### Computed values of density of states near the Fermi level and formation energy for crystals with the fluorite structure

For 7 crystals with the fluorite structure, the density of states near the Fermi level and formation energy were calculated with PW91 in VASP, and the results are collected in the following table.

<table>
<tr><th>crystal</th><th>DOS within 0.2 eV of the Fermi level (states/eV per atom)</th><th>formation energy (eV/atom)</th></tr>
<tr><td>TiSi2</td><td>1.13</td><td>0.1511</td></tr>
<tr><td>AuSn2</td><td>0.57</td><td>-0.1141</td></tr>
<tr><td>AgSn2</td><td>0.56</td><td>0.0424</td></tr>
<tr><td>IrSn2</td><td>0.47</td><td>-0.2850</td></tr>
<tr><td>PtSn2</td><td>0.37</td><td>-0.4438</td></tr>
<tr><td>CoSi2</td><td>0.35</td><td>-0.4557</td></tr>
<tr><td>NiSi2</td><td>0.30</td><td>-0.3249</td></tr>
</table>

- The values of the density of states near the Fermi level extend from 0.30 states/eV per atom, obtained for NiSi2, up to 1.13 states/eV per atom, obtained for TiSi2.
- As a rule, though not without exceptions, the crystals with the higher densities of states near the Fermi level are also those with the higher formation energies.
- An exception is provided by AuSn2 and AgSn2. The density of states near the Fermi level is higher for AuSn2, at 0.57 states/eV per atom compared with 0.56 states/eV per atom, yet the formation energy of AuSn2 is lower, at -0.1141 eV/atom compared with 0.0424 eV/atom.